We take 12 point defects in crystals that contain nitrogen and compare their maximum shift of a host atom and defect formation energy, calculated with MACE-MPA-0 using MACE.

| crystal | crystal structure | defect | max. shift of a host atom (Å) | defect formation energy (eV) |
|---|---|---|---|---|
| Zr2CN | P4/mmm | N-on-C antisite, cell of 32 atoms | 0.016 | −1.727 |
| Ta4NbN5 | P-6m2 | H interstitial, cell of 41 atoms | 0.035 | 0.540 |
| AlGaInN3 | P3m1 | Al-on-Ga antisite, cell of 24 atoms | 0.055 | −1.824 |
| WMoN2 | Pmm2 | Mo vacancy, cell of 31 atoms | 0.074 | 0.064 |
| Al2Ga2InN5 | R3m | Cu interstitial, cell of 31 atoms | 0.141 | 3.681 |
| Si5GeN8 | Pm | Si vacancy (site 5 of 5), cell of 27 atoms | 0.168 | 11.468 |
| In6PN5 | P3m1 | N vacancy (site 4 of 5), cell of 35 atoms | 0.191 | 1.162 |
| Nb5CN4 | I4/m | O interstitial, cell of 31 atoms | 0.460 | 1.023 |
| Sc3InN4 | Cmmm | N interstitial, cell of 33 atoms | 0.563 | 3.255 |
| GaInN2 | P3m1 | Ga interstitial, cell of 49 atoms | 1.232 | 3.736 |
| TaNbCN | R3m | B interstitial, cell of 29 atoms | 1.420 | 2.398 |
| AlGaIn2N4 | Pm | In interstitial, cell of 33 atoms | 1.923 | 5.886 |

- A larger maximum shift of a host atom usually comes with a higher defect formation energy here, with some exceptions.
- Take the B interstitial in TaNbCN and the Si vacancy in Si5GeN8: the maximum shift of a host atom is larger for the B interstitial in TaNbCN (1.420 Å against 0.168 Å), but the defect formation energy is lower (2.398 eV against 11.468 eV).
- The Si vacancy in Si5GeN8 has the highest defect formation energy in the table, 11.468 eV, while the Al-on-Ga antisite in AlGaInN3 has the lowest, −1.824 eV.

All defects here are neutral. Their energies are for atoms exchanged with the pure elements.